**Results for crystals of space group P3m1: minimum direct gaps**

Calculations with PBEsol0 in PySCF gave the minimum direct gaps of the 14 crystals of space group P3m1 shown below. The structures used here are those obtained by relaxation with PBEsol. Mean atomic masses are taken from the formulas, not from the calculations.

```
crystal    minimum direct gap (eV)  mean atomic mass (u)
GaAlSb2                      1.263                  85.1
LaAlAsP                      1.810                  67.9
GaAlAs2                      1.998                  61.6
Si3Ge2Sn                     1.253                  58.0
Si3Ge5                       1.613                  55.9
YScIn2N4                     2.361                  52.4
ScGaIn2N4                    2.205                  50.0
SiSnC2                       4.774                  42.7
ScIn2BN4                     2.270                  42.7
GaAlP2                       3.026                  39.7
Si3Ge                        1.968                  39.2
Si5Ge                        2.808                  35.5
GaAlN2                       4.796                  31.2
B2PN                         2.619                  16.7
```

Crystals with a higher mean atomic mass tend to have a smaller minimum direct gap. Compare YScIn2N4 and Si3Ge. The mean atomic mass is higher for YScIn2N4 (52.4 u) than for Si3Ge (39.2 u), while the minimum direct gap is larger for YScIn2N4 (2.361 eV) than for Si3Ge (1.968 eV). The same holds for SiSnC2 relative to B2PN. At 42.7 u, its mean atomic mass is higher than the 16.7 u of B2PN, yet its minimum direct gap, 4.774 eV, is larger than the 2.619 eV of B2PN. The largest minimum direct gap in the table belongs to GaAlN2 (4.796 eV), the smallest to Si3Ge2Sn (1.253 eV).